# The minimum direct gap and effective electron mass of crystals of four elements

Calculations with PBE in Quantum ESPRESSO provide the minimum direct gap and effective electron mass of the 8 crystals of four elements gathered in the table below. The crystal structures used here had been relaxed beforehand with PBEsol. The mean atomic mass in the table is not a result of the calculations but follows directly from the chemical formula.

```
crystal	structure	minimum direct gap (eV)	mean atomic mass (u)	electron mass (mₑ)
NaLi2CuS2	P-6m2	0.570	27	0.13
AlGaIn2S6	P1	1.523	52	0.26
ZnSnPbCl6	P312	1.611	67	0.34
CsInP2S6	Imm2	1.646	50	0.78
CaMoSnO6	P312	2.242	39	0.79
CaHfMoO6	P312	2.878	46	1.74
Mg2HfTiO6	P4mm	3.131	37	0.48
LaScAl2O6	I-42m	3.150	33	1.37
```

Among these crystals the effective electron mass is largest for CaHfMoO6, at 1.74 mₑ, and smallest for NaLi2CuS2, at 0.13 mₑ. Comparing the effective electron mass with the minimum direct gap, one finds that the two mostly rise together, a larger effective electron mass going with a larger minimum direct gap in most of the table. Compare CaMoSnO6 and Mg2HfTiO6. Although the effective electron mass of CaMoSnO6 is larger (0.79 mₑ against 0.48 mₑ), its minimum direct gap (2.242 eV) is smaller than the 3.131 eV of Mg2HfTiO6. Grouping the crystals shows a mean effective electron mass of 1.09 mₑ for the 4 that contain oxygen, set against 0.38 mₑ for all the others.